# Fermi velocity, formation energy and density computed for crystals that contain ruthenium

The Fermi velocity, formation energy and density given below for 7 crystals that contain ruthenium come from calculations with PBEsol in VASP.

```
crystal  structure  mean Fermi velocity (×10⁵ m/s)  formation energy (eV/atom)  density (g/cm³)
NbRu          R-3m                            4.33                       0.072           10.436
TiInRu2     P4/mmm                            3.10                      -0.371            9.987
Cu3Ru         Cmmm                            5.00                       0.185           10.071
FeRu          Cmmm                            3.66                       0.306           10.351
RuWGe2     Heusler                            3.54                       0.134           12.498
Ru2Mo    CdI2 type                            3.90                       0.253           11.556
Ga2RhRu     P4/mmm                            6.01                      -0.545           10.679
```

Across this set, knowing the density of a crystal says little about its Fermi velocity. At one end of the range sits RuWGe2, whose density is 12.498 g/cm³, and at the other end sits TiInRu2, with 9.987 g/cm³. Although the density is almost identical for TiInRu2 (9.987 g/cm³) and Cu3Ru (10.071 g/cm³), the Fermi velocity is 3.10 ×10⁵ m/s for the former and 5.00 ×10⁵ m/s for the latter.